# Density of states near the Fermi level and distance to the site's neighbours for a set of point defects in crystals that contain antimony

This table gives density of states near the Fermi level and distance to the site's neighbours for 8 point defects in crystals that contain antimony. None of these values are measured. They come from PBEsol calculations carried out in VASP 6.6.1.

```
crystal     crystal structure                                            defect  DOS within 0.4 eV of the Fermi level (states/eV per atom)  mean distance to neighbours (Å)
Mg4AlSb                  R-3m                        Ag-doped, cell of 24 atoms                                                      0.229                            3.095
Sb                       R-3m  12.5% Pb, −1% biaxial strain in the (0001) plane                                                      0.348                            3.107
LiMgSb           half-Heusler                        Te-doped, cell of 24 atoms                                                      0.124                            2.729
BeAuSb                 P6_3mc                        Hg-doped, cell of 24 atoms                                                      0.220                            2.757
CaZn2Sb2                P-3m1                        As-doped, cell of 30 atoms                                                      0.064                            2.553
SrAl2InSb                P3m1                                          16.7% Sn                                                      0.317                            2.731
PtSb2                    Pa-3                                          6.25% Pb                                                      0.258                            2.780
Ga2In2Sb3P                R3m                                           8.33% S                                                      0.115                            2.537
```

The distance to the site's neighbours is largest for Sb with 12.5% Pb (3.107 Å) and smallest for Ga2In2Sb3P with 8.33% S (2.537 Å). Crystals with a higher density of states near the Fermi level mostly have a larger distance to the site's neighbours as well, though this is a tendency and not a strict rule. The trend does not hold for SrAl2InSb with 16.7% Sn and Ag-doped Mg4AlSb. The density of states near the Fermi level is 0.317 states/eV per atom for SrAl2InSb with 16.7% Sn and 0.229 states/eV per atom for Ag-doped Mg4AlSb, while the distance to the site's neighbours is 2.731 Å and 3.095 Å respectively, so the distance to the site's neighbours of SrAl2InSb with 16.7% Sn is smaller.